## Calculated values of effective hole masses for crystals that contain nitrogen

Calculations with GLLB-SC, performed in GPAW, yield the effective hole masses of the 10 crystals that contain nitrogen listed below. The structures used here are those obtained earlier by relaxation with PBEsol. The mean atomic mass given in the table is not a result of the calculations but follows directly from the chemical formula.

```json
[
  {"crystal": "Hf3N4 (I-43d)", "mean atomic mass (u)": 84.5, "hole mass (mₑ)": 0.505},
  {"crystal": "AlIn2N3 (P-3m1)", "mean atomic mass (u)": 49.8, "hole mass (mₑ)": 0.686},
  {"crystal": "YSc2In2N5 (Immm)", "mean atomic mass (u)": 47.8, "hole mass (mₑ)": 0.538},
  {"crystal": "YScGaInN4 (P2/m)", "mean atomic mass (u)": 46.8, "hole mass (mₑ)": 0.587},
  {"crystal": "Si2PbN4 (Imma)", "mean atomic mass (u)": 45.6, "hole mass (mₑ)": 0.639},
  {"crystal": "Ge2SiN4 (R3m)", "mean atomic mass (u)": 32.8, "hole mass (mₑ)": 0.953},
  {"crystal": "MgGeN2 (I-42d)", "mean atomic mass (u)": 31.2, "hole mass (mₑ)": 0.648},
  {"crystal": "GaAl3N4 (P-43m)", "mean atomic mass (u)": 25.8, "hole mass (mₑ)": 0.679},
  {"crystal": "AlBN2 (Cm)", "mean atomic mass (u)": 16.5, "hole mass (mₑ)": 0.826},
  {"crystal": "Li9P2N (R-3m)", "mean atomic mass (u)": 11.5, "hole mass (mₑ)": 1.071}
]
```

With respect to the effective hole mass, the extremes are Li9P2N at 1.071 mₑ and Hf3N4 at 0.505 mₑ. A higher mean atomic mass goes, as a rule, with a smaller effective hole mass. An exception is AlIn2N3 compared with Si2PbN4. Although AlIn2N3 has the higher mean atomic mass, 49.8 u against 45.6 u, its effective hole mass of 0.686 mₑ is larger than the 0.639 mₑ of Si2PbN4. Of the crystals listed, 3 contain indium. Their mean effective hole mass is 0.604 mₑ, while that of the others is 0.760 mₑ.